The following table gives calculated values of volume per atom and formation energy for 11 crystals that contain erbium. The calculations were carried out in VASP at the PBE level. The mean atomic mass is included for comparison. It follows from the formula and is not an outcome of the calculations.

| crystal | structure | volume per atom (Å³) | formation energy (eV/atom) | mean atomic mass (u) |
|---|---|---|---|---|
| Er3Mn11C4 | Cmmm | 12.2 | −0.08 | 64.12 |
| ErNi9Ge2 | I4_1/amd | 12.6 | −0.34 | 70.06 |
| Er4Ga6Co7 | Im-3m | 15.9 | −0.37 | 88.23 |
| La3Er2Mn2 | C2/c | 28.0 | 0.18 | 123.02 |
| Er4Mn3Sn8 | Pmm2 | 24.2 | −0.21 | 118.90 |
| Li7Er2V3 | P2/m | 19.8 | 0.40 | 44.66 |
| Er2InNi2 | P4/mbm | 19.4 | −0.53 | 113.35 |
| Er2Cr15Al2 | R-3m | 13.7 | 0.16 | 61.50 |
| ErFeSn4 | Pmma | 24.0 | −0.07 | 116.32 |
| ErCrSb3 | Pbcm | 23.7 | −0.39 | 116.91 |
| Er4Ga16Co3 | P4/mmm | 17.4 | −0.50 | 85.28 |

Comparing the formation energy with the mean atomic mass, we find no consistent pattern in these data. The formation energy of Li7Er2V3, 0.40 eV/atom, is the highest in the set, whereas that of Er2InNi2, −0.53 eV/atom, is the lowest.